### Elastic constant C13 and bulk modulus of crystals of space group P31m

The table below lists the elastic constant C13 and bulk modulus of 9 crystals of space group P31m, calculated with MACE-MPA-0 in MACE 0.3.16.

| crystal | C13 (GPa) | bulk modulus (GPa) |
|---|---|---|
| Na2SeO | 4.18 | 19 |
| Na2TeO | 9.30 | 23 |
| Na2SO | 25.80 | 40 |
| Li4CS6O | 13.69 | 40 |
| Sc2AlGa3P5N | 60.95 | 67 |
| Sc2AlGa3P6 | 56.22 | 70 |
| Zr5Mn5Si6 | 70.57 | 101 |
| V5Mn5Si6 | 66.84 | 157 |
| Ta5SiC6 | 132.66 | 213 |

The bulk modulus ranged from 19 GPa for Na2SeO to 213 GPa for Ta5SiC6. In most cases, the crystals with the higher bulk modulus also showed the higher elastic constant C13. The trend did not hold for Sc2AlGa3P6 and Sc2AlGa3P5N: Sc2AlGa3P6 had the higher bulk modulus (70 GPa, against 67 GPa for Sc2AlGa3P5N), but its elastic constant C13, 56.22 GPa, was lower than that of Sc2AlGa3P5N, 60.95 GPa. Replacing one element by heavier members of its group gave the series Na2SO 40 GPa, Na2SeO 19 GPa, Na2TeO 23 GPa. The bulk modulus did not move consistently in either direction. The 3 crystals that contain silicon had a mean bulk modulus of 157 GPa, the others one of 43 GPa.